## Crystals that contain tantalum and their densities of states near the Fermi level

The table lists the densities of states near the Fermi level of 10 crystals that contain tantalum, calculated with PW91 in FLEUR. The geometries come from an earlier relaxation with r2SCAN. Unlike the other columns, the mean atomic mass was not calculated but taken from the formula.

<table>
<tr><th>crystal</th><th>DOS within 0.2 eV of the Fermi level (states/eV per atom)</th><th>mean atomic mass (u)</th></tr>
<tr><td>ZrTaZnPt (P4mm)</td><td>0.95</td><td>133.16</td></tr>
<tr><td>ZrTiTa2Si2 (Amm2)</td><td>0.86</td><td>92.86</td></tr>
<tr><td>ScTaZnPt (P4mm)</td><td>0.70</td><td>121.59</td></tr>
<tr><td>LuTaZnPt (P4mm)</td><td>0.70</td><td>154.09</td></tr>
<tr><td>TaNb3C4 (C2/m)</td><td>0.37</td><td>63.46</td></tr>
<tr><td>Zr3TaAl2C2 (P3m1)</td><td>0.36</td><td>66.58</td></tr>
<tr><td>ZrTaMoSi6 (P2)</td><td>0.31</td><td>59.63</td></tr>
<tr><td>TaSi3C4 (P3m1)</td><td>0.30</td><td>39.16</td></tr>
<tr><td>ZrTaVSi6 (P2)</td><td>0.27</td><td>54.63</td></tr>
<tr><td>TaNbN2 (Pmma)</td><td>0.18</td><td>75.47</td></tr>
</table>

On the whole, the mean atomic mass and the density of states near the Fermi level rise together, with a higher mean atomic mass mostly matching a higher density of states near the Fermi level. TaNbN2 and ZrTaMoSi6 run against this tendency. TaNbN2 has the higher mean atomic mass of the two (75.47 u against 59.63 u), yet its density of states near the Fermi level is lower (0.18 states/eV per atom against 0.31 states/eV per atom).